For 18 crystals that contain oxygen, the band gap, effective hole mass and mean nearest-neighbour distance were calculated with BEEF-vdW in VASP, and the results are collected in the following table.

| crystal | structure | band gap (eV) | hole mass (mₑ) | mean nearest-neighbour distance (Å) |
|---|---|---|---|---|
| ScAuO2 | R-3m | 1.82 | 0.48 | 2.10 |
| Sr2SiGeO6 | Pmma | 0.60 | 1.20 | 2.02 |
| Sr2SiGeO6 | P4/mmm | 0.76 | 1.02 | 2.02 |
| Sr2SiO4 | I4/mmm | 4.20 | 1.25 | 2.05 |
| ScTaSn2O6 | Fm-3m | 2.03 | 0.44 | 2.19 |
| Sr2PbO4 | I4/mmm | 1.18 | 1.55 | 2.23 |
| LuNbO4 | I4_1/a | 3.76 | 2.24 | 1.96 |
| TiZn2GeO6 | R3 | 2.52 | 2.63 | 1.92 |
| Ta3VO10 | P1 | 1.95 | 3.89 | 1.85 |
| CaBiAsO6 | P312 | 1.46 | 4.11 | 1.98 |
| La2Si2O7 | C2/m | 4.46 | 2.48 | 1.79 |
| LuBiO4 | I4_1/a | 0.62 | 2.71 | 2.11 |
| Lu2TaN3O | Immm | 0.37 | 0.27 | 2.06 |
| La2TaN3O | Immm | 0.46 | 0.42 | 2.16 |
| TaV3O10 | P1 | 1.75 | 4.57 | 1.75 |
| Sr2Sb2S3O2 | C2/m | 1.22 | 0.58 | 2.36 |
| BaSrO4 | Cmmm | 3.00 | 2.93 | 1.92 |
| Y2TaN3O | Immm | 0.36 | 0.29 | 2.07 |

- The values of the effective hole mass extend from 0.27 mₑ, obtained for Lu2TaN3O, up to 4.57 mₑ, obtained for TaV3O10.
- The effective hole mass and the mean nearest-neighbour distance are broadly related in the opposite sense, a larger effective hole mass usually going with a smaller mean nearest-neighbour distance.
- The tendency does not hold for Sr2PbO4 and Lu2TaN3O. Here Sr2PbO4 has the larger effective hole mass (1.55 mₑ, against 0.27 mₑ for Lu2TaN3O), but its mean nearest-neighbour distance, 2.23 Å, is larger than the 2.06 Å found for Lu2TaN3O.